**A survey of minimum direct gap, ionisation energy and surface energy in films that contain silver**

The table below lists the calculated minimum direct gap, ionisation energy and surface energy of 11 films that contain silver, obtained with PBEsol in the unnamed code.

```
crystal,crystal structure,film,minimum direct gap (eV),ionisation energy (eV),surface energy (J/m²)
CdAg2SiS4(100),I-42m,11.0 Å,1.38,6.17,0.68
MgAg2GeTe4(100),I-42m,15.8 Å,0.41,5.50,0.44
BeAg2SnS4(100),I-4,14.1 Å,1.28,5.33,0.72
CuAgI2(11-20),P3m1,4.3 Å,2.12,5.06,0.12
Al2CuAgTe4(100),I-42m,15.2 Å,0.53,5.05,0.80
BaAgP(11-20),P6_3/mmc,4.4 Å,0.86,3.26,0.78
Ag2O(111),Pn-3m,5.4 Å,0.73,5.39,0.62
In2CuAgS4(100),I-4,11.2 Å,1.06,5.13,0.81
Na2Ag3Cl5(010),C2/m,3.9 Å,2.79,5.68,0.21
SrAgBiSe3(010),P2_1/m,6.3 Å,0.98,4.75,0.62
Ag2Te(010),P2_1/c,6.6 Å,0.48,4.84,0.31
```

The highest surface energy in the table belongs to In2CuAgS4(100) (0.81 J/m²), and the lowest to CuAgI2(11-20) (0.12 J/m²). The ionisation energy does not follow the surface energy in any clear way across this set.